Using r2SCAN+rVV10 in VASP, we obtain the effective hole mass, band gap and effective electron mass of 10 single layers. The table below lists the results. Before these calculations, the crystal structures are relaxed with rev-vdW-DF2.

```
crystal,hole mass (mₑ),band gap (eV),electron mass (mₑ)
ScGeBiTe4,0.4,1.04,0.515
W2SeS3,0.4,1.93,0.364
BN,0.7,5.18,0.934
Tl2O,0.3,1.26,0.147
MnSnP2S6,0.7,1.65,1.271
Sn2BiSb3Te8,0.2,0.82,0.116
NiH2O2,1.2,1.81,0.702
CrSiTe3,0.2,0.76,0.356
CrClO,0.9,1.51,1.181
WMoSeS3,0.5,1.86,0.441
```

On the whole, the effective hole mass rises with the effective electron mass, with some exceptions. Compared with NiH2O2, MnSnP2S6 has a larger effective electron mass, 1.271 mₑ against 0.702 mₑ, but an effective hole mass that is smaller, 0.7 mₑ against 1.2 mₑ. The mean effective electron mass is 0.329 mₑ among the 3 crystals that contain tellurium and 0.720 mₑ among the others.